The table lists 7 films with (001) faces. For each, it gives the band gap, ionisation energy and mean nearest-neighbour distance. All values were calculated with PBEsol in Quantum ESPRESSO 7.5.

| crystal | crystal structure | film | band gap (eV) | ionisation energy (eV) | mean nearest-neighbour distance (Å) |
|---|---|---|---|---|---|
| AgCl(001) | rock salt | 5.4 Å | 1.27 | 5.725 | 2.6617 |
| Cu2S(001) | P4_32_12 | 7.8 Å | 0.92 | 4.697 | 2.2014 |
| ZrO2(001) | P2_1/c | 10.4 Å | 3.56 | 7.062 | 2.0156 |
| Ti3S2O4(001) | – | 7 Å, S at the surface | 1.06 | 6.906 | 2.0127 |
| YCrO3(001) | Pnma | 5.2 Å | 0.48 | 3.976 | 1.9637 |
| BaWO4(001) | I4_1/a | 9.4 Å | 4.59 | 7.003 | 1.9349 |
| GaInO3(001) | C2/m | 5.9 Å | 0.81 | 6.662 | 1.8888 |

There is a trend here. Where the band gap is larger, the ionisation energy is mostly higher as well. AgCl(001) and Ti3S2O4(001) break this trend. AgCl(001) has the larger band gap of the two, 1.27 eV against 1.06 eV. Yet its ionisation energy is lower: 5.725 eV against 6.906 eV. Among these crystals, ZrO2(001) has the highest ionisation energy. YCrO3(001) has the lowest one.